Elastic constant C44 and transverse speed of sound of crystals that contain tin

The table lists the elastic constant C44 and transverse speed of sound of 11 crystals that contain tin. All values were calculated with MACE-MPA-0 in MACE.

```
crystal,structure,C44 (GPa),transverse speed of sound (km/s)
Ba2SrSn3O9,P-3m1,84,3.5
Nb6ZnSn,Pm-3,52,2.6
Zr2SiSnO8,I-4m2,48,3.5
Si7Ge8Sn,F-43m,46,3.0
SnSiO4,F-43m,41,3.2
SnPb2S3,P-3m1,36,1.9
NiAu2PdSn4,P-3m1,34,1.7
MgSn2PbO6,R3,34,2.6
LiNiSn2,P-3m1,26,1.8
InAg6Sn,P-6m2,20,1.4
Ni4Ag2Au3Sn3,P-3m1,18,1.2
```

Among the crystals that contain oxygen, 4 in all, the mean transverse speed of sound is 3.2 km/s. Among the remaining ones it is 1.9 km/s. The transverse speed of sound and the elastic constant C44 tend to go together. A higher transverse speed of sound mostly comes with a higher elastic constant C44. One exception is SnSiO4 against Nb6ZnSn. SnSiO4 has the higher transverse speed of sound (3.2 km/s against 2.6 km/s). Yet its elastic constant C44 is lower: 41 GPa against 52 GPa.